Calculated mean nearest-neighbour distance, density of states near the Fermi level, surface energy and work function of films that contain ruthenium

Here are 6 films that contain ruthenium with their mean nearest-neighbour distance, density of states near the Fermi level, surface energy and work function, all calculated with PBEsol in the unnamed code.

```
crystal,crystal structure,film,mean nearest-neighbour distance (Å),DOS within 0.2 eV of the Fermi level (states/eV per atom),surface energy (J/m²),work function (eV)
RuO2(110),rutile,6.3 Å,1.906,0.8,1.346,5.566
Al4CoNiRu2(100),I4/mmm,10.4 Å,2.475,0.7,2.322,4.874
TiAlCoRu(110),F-43m,6.3 Å,2.470,0.8,2.715,4.581
Ni2PtRu3(100),Pmma,7.4 Å,2.476,1.7,2.782,5.202
RuB2(100),Pmmn,14.3 Å,1.903,0.3,2.900,5.103
CoIr2Ru(010),Cm,5.4 Å,2.496,1.6,3.453,4.822
```

On the whole, the density of states near the Fermi level rises with the mean nearest-neighbour distance: where the mean nearest-neighbour distance is larger, the density of states near the Fermi level tends to be higher too. Al4CoNiRu2(100) and RuO2(110) go against this: Al4CoNiRu2(100) has the larger mean nearest-neighbour distance (2.475 Å against 1.906 Å), yet its density of states near the Fermi level is lower, 0.7 states/eV per atom against 0.8 states/eV per atom. The density of states near the Fermi level ranges from 0.3 states/eV per atom for RuB2(100) up to 1.7 states/eV per atom for Ni2PtRu3(100).